Computed energy above the bulk, mean nearest-neighbour distance and layer spacing for sheets that contain sulfur

Listed here are energy above the bulk, mean nearest-neighbour distance and layer spacing for 7 sheets that contain sulfur. The values were obtained from calculations with SevenNet-0+D3(BJ) in SevenNet 0.13.0.

```
crystal,form,energy above the bulk (J/m²),mean nearest-neighbour distance (Å),layer spacing (Å)
Sb4Te2Se3S,2 layers,0.413,2.8638,9.722
W3MoS8,2 layers,0.536,2.4084,6.004
ZrS2,3 layers,0.437,2.5659,5.677
Sn3Se2S4,2 layers,0.304,2.6052,5.860
In2SeS,3 layers,0.307,2.5983,8.204
HfS2,5 layers,0.443,2.5376,5.727
PtS2,4 layers,0.628,2.3939,4.781
```

In general, the energy above the bulk is lower where the mean nearest-neighbour distance is larger. Not all crystals follow this pattern. For Sb4Te2Se3S, the mean nearest-neighbour distance is 2.8638 Å and thus larger than the 2.6052 Å of Sn3Se2S4, while the energy above the bulk of Sb4Te2Se3S (0.413 J/m²) is higher than that of Sn3Se2S4 (0.304 J/m²). The mean energy above the bulk is 0.341 J/m² for the 3 crystals that contain selenium and 0.511 J/m² for all others. PtS2 shows the highest energy above the bulk of the table and Sn3Se2S4 the lowest.